Calculated Debye temperature, density, Young's modulus and Poisson's ratio for crystals that contain tellurium

The numbers below are calculated, not measured: Debye temperature, density, Young's modulus and Poisson's ratio for 7 crystals that contain tellurium, obtained with PBEsol in the unnamed plane-wave code.

```
crystal     structure  elastic Debye temperature (K)  density (g/cm³)  Young's modulus (GPa)  Poisson's ratio
KNaAlGaTe4       I222                          179.3              4.7                     33            0.259
BaCuTe2        P4/nmm                          172.6              6.4                     43            0.323
GaCuTe2           R3m                          203.1              6.0                     53            0.337
Ag2GeTeS2        Imm2                          197.8              5.5                     44            0.376
Ga2Cu2Te3S         C2                          255.3              5.8                     75            0.300
Sr5TeSe4         I4/m                          252.7              4.7                     68            0.237
Ga3InTe2S4         Cm                          213.1              4.4                     40            0.223
```

There is a general tendency for the Poisson's ratio to be higher when the density is higher, but it is a tendency, not a strict rule. Compare BaCuTe2 with Ag2GeTeS2. Although BaCuTe2 has the higher density, 6.4 g/cm³ against 5.5 g/cm³, its Poisson's ratio of 0.323 is lower than that of Ag2GeTeS2, 0.376. If you take the 3 entries that contain copper, their density averages 6.1 g/cm³. For the others the average is 4.8 g/cm³.